Below are 8 crystals of space group C2 with their band gaps. The values come from calculations with AM05, run in Quantum ESPRESSO. Relaxation of the structures was done earlier, with PBE. The column for mean atomic mass follows directly from each formula.

| crystal | band gap (eV) | mean atomic mass (u) |
|---|---|---|
| LaScSi2O7 | 4.597 | 32.0 |
| LuScSi2O7 | 4.680 | 35.3 |
| Y2TaNbO8 | 3.639 | 48.3 |
| Lu2TaNbO8 | 3.606 | 62.6 |
| TaNbP2 | 0.000 | 84.0 |
| V3Al3Bi2Sb | 0.000 | 85.9 |
| MgHg3Sn2Se8 | 0.398 | 106.8 |
| TaNbBi2 | 0.000 | 173.0 |

Crystals with a larger band gap mostly have a lower mean atomic mass. One exception is MgHg3Sn2Se8. It has a larger band gap than TaNbP2 (0.398 eV against 0.000 eV), but a higher mean atomic mass (106.8 u against 84.0 u). Mean band gap of the 4 crystals that contain oxygen: 4.130 eV. Mean band gap of the others: 0.100 eV.